Computed values of surface energy, mean nearest-neighbour distance and work function for films with (010) faces

Calculations with PBE in GPAW 26.7.0 yield the surface energy, mean nearest-neighbour distance and work function of 8 films with (010) faces, which the table collects.

| crystal | crystal structure | film | surface energy (J/m²) | mean nearest-neighbour distance (Å) | work function (eV) |
|---|---|---|---|---|---|
| TaNbP2(010) | Cm | 6.7 Å | 2.6 | 2.46 | 4.8 |
| Ta3Nb(010) | Cmmm | 9.4 Å | 2.3 | 2.78 | 4.7 |
| TiPtSi2(010) | Pmc2_1 | 19.9 Å | 1.5 | 2.50 | 4.7 |
| NbVAs4(010) | Cm | 10.1 Å | 1.5 | 2.54 | 4.5 |
| Si6GeC(010) | Cm | 9.3 Å | 1.2 | 2.13 | 4.9 |
| NiPdGe2(010) | P2_1/m | 5.3 Å | 1.1 | 2.37 | 4.4 |
| CaZrGa2Pb2(010) | Amm2 | 6.5 Å | 0.8 | 2.93 | 3.9 |
| Bi3Sb(010) | Cm | 6.8 Å | 0.4 | 2.95 | 4.0 |

The surface energy ranges from 0.4 J/m² for Bi3Sb(010) to 2.6 J/m² for TaNbP2(010). Crystals with a larger work function tend to have a higher surface energy as well, though not without exception. The tendency does not hold for Si6GeC(010) and Ta3Nb(010). Although Si6GeC(010) has a larger work function (4.9 eV, compared with 4.7 eV), its surface energy is lower: 1.2 J/m² against 2.3 J/m². The 3 crystals that contain niobium have a mean surface energy of 2.1 J/m², the others one of 1.0 J/m².